## Data set on crystals of space group R3 that contain sulfur, with formation energy, lattice parameter c, density and band gap

LDA calculations in VASP gave the formation energy, lattice parameter c, density and band gap listed here for 6 crystals of space group R3 that contain sulfur. As is usual for LDA, the volumes were expected to be slightly smaller than measured and the densities slightly higher.

| crystal | formation energy (eV/atom) | c (Å) | density (g/cm³) | band gap (eV) |
|---|---|---|---|---|
| Li7TaS6 | −1.329 | 17.39 | 3.10 | 1.171 |
| Al2GaInS6 | −0.928 | 16.55 | 3.97 | 1.695 |
| Al3GaS6 | −1.081 | 16.27 | 3.35 | 1.806 |
| LuAlGa2S6 | −1.129 | 16.73 | 4.76 | 1.015 |
| Mg5ZnS6 | −1.411 | 19.01 | 2.46 | 3.093 |
| Li2NbOsS6 | −0.777 | 15.76 | 4.85 | 0.000 |

A tendency showed between lattice parameter c and formation energy: as one rose, the other mostly fell. Al2GaInS6 and Al3GaS6 did not fit the tendency. Al2GaInS6 had the larger lattice parameter c, 16.55 Å against 16.27 Å, and still the higher formation energy, −0.928 eV/atom against −1.081 eV/atom.